# Calculated effective electron mass, effective hole mass and band gap for crystals that contain oxygen

The table lists the effective electron mass, effective hole mass and band gap of 7 crystals that contain oxygen, as calculated with LDA in SIESTA. The crystal structures were relaxed with rVV10 before these calculations. Values of the mean atomic mass derive from the formula rather than from the calculations.

```
crystal	structure	electron mass (mₑ)	mean atomic mass (u)	hole mass (mₑ)	band gap (eV)
V2MoO8	Cm	1.2	30	2.69	0.816
WMo3O12	Pm	0.9	41	1.73	1.289
GeO	Cmce	0.4	44	1.41	1.712
ZnGeSn2O4	P4/nmm	0.4	55	1.40	0.678
CdSn5O6	Pm	0.5	67	1.23	0.870
SnO	Cmce	0.3	67	0.96	1.274
MgO	rock salt	0.3	20	0.84	4.362
```

The largest effective hole mass in the table is found for V2MoO8 (2.69 mₑ), the smallest for MgO (0.84 mₑ). A tendency is seen for the effective hole mass to be larger in crystals whose effective electron mass is larger. CdSn5O6 does not follow this tendency. Compared with GeO, it has the larger effective electron mass (0.5 mₑ against 0.4 mₑ), but the smaller effective hole mass (1.23 mₑ against 1.41 mₑ).